Here are the ionisation energy, electron affinity and minimum direct gap for 7 sheets that contain tellurium. All values were calculated with LAK, using VASP. The relaxation of the structures was done separately, with PBE, before these calculations.

```json
[
  {"crystal": "Sb2Te3", "ionisation energy (eV)": 4.903, "electron affinity (eV)": 3.978, "minimum direct gap (eV)": 0.965},
  {"crystal": "BiSb3Te6", "ionisation energy (eV)": 5.120, "electron affinity (eV)": 4.136, "minimum direct gap (eV)": 1.030},
  {"crystal": "BiSbTe3", "ionisation energy (eV)": 5.218, "electron affinity (eV)": 4.136, "minimum direct gap (eV)": 1.208},
  {"crystal": "InTe", "ionisation energy (eV)": 5.617, "electron affinity (eV)": 3.714, "minimum direct gap (eV)": 1.955},
  {"crystal": "BiSbTeSe2", "ionisation energy (eV)": 5.758, "electron affinity (eV)": 4.603, "minimum direct gap (eV)": 1.514},
  {"crystal": "Sc4Te3Se3", "ionisation energy (eV)": 5.832, "electron affinity (eV)": 4.685, "minimum direct gap (eV)": 1.147},
  {"crystal": "InBiTeSe2", "ionisation energy (eV)": 6.165, "electron affinity (eV)": 5.948, "minimum direct gap (eV)": 0.610}
]
```

As a rule, a higher ionisation energy goes with a larger electron affinity in this table, with some exceptions. Compare InTe and BiSb3Te6: the ionisation energy is higher for InTe (5.617 eV, against 5.120 eV), but the electron affinity is smaller (3.714 eV, against 4.136 eV). The lowest ionisation energy belongs to Sb2Te3, at 4.903 eV. The highest belongs to InBiTeSe2, at 6.165 eV. For the 3 crystals that contain selenium, the average ionisation energy is 5.918 eV. For all the others it is 5.215 eV.